## Ionisation energy and minimum direct gap: films with (10-10) faces

Below are 12 films with (10-10) faces, each with its ionisation energy and minimum direct gap as calculated with HSE06@PBE in GPAW. Structure relaxation was done separately, with r2SCAN.

```
crystal	crystal structure	film	ionisation energy (eV)	minimum direct gap (eV)
SiGe(10-10)	P6_3mc	13.6 Å, H-capped	4.66	1.26
HgSe(10-10)	P3_121	6.2 Å	6.01	1.71
Ga2InP3(10-10)	P6_3mc	10.2 Å	5.46	1.83
ZnTe(10-10)	P6_3mc	11.1 Å	5.62	2.12
Cd3TeSe2(10-10)	P6_3mc	3.8 Å	5.83	2.23
GaP(10-10)	wurtzite	10.0 Å	5.67	2.25
BP(10-10)	wurtzite	11.0 Å	5.41	2.34
ZnSe(10-10)	P6_3mc	10.4 Å	6.25	2.43
Cd2SeS(10-10)	P6_3mc	3.7 Å	6.22	2.50
CdSe(10-10)	wurtzite	3.7 Å	6.18	2.53
KAgBr2(10-10)	P-3m1	14.7 Å	6.43	3.44
CsICl2(10-10)	R-3m	3.6 Å	7.37	4.04
```

The minimum direct gap ranges from 1.26 eV for SiGe(10-10) up to 4.04 eV for CsICl2(10-10). Crystals with a larger minimum direct gap mostly have a higher ionisation energy too. BP(10-10) and HgSe(10-10) go against this. BP(10-10) has the larger minimum direct gap, 2.34 eV to 1.71 eV, while its ionisation energy of 5.41 eV is lower than the 6.01 eV of HgSe(10-10).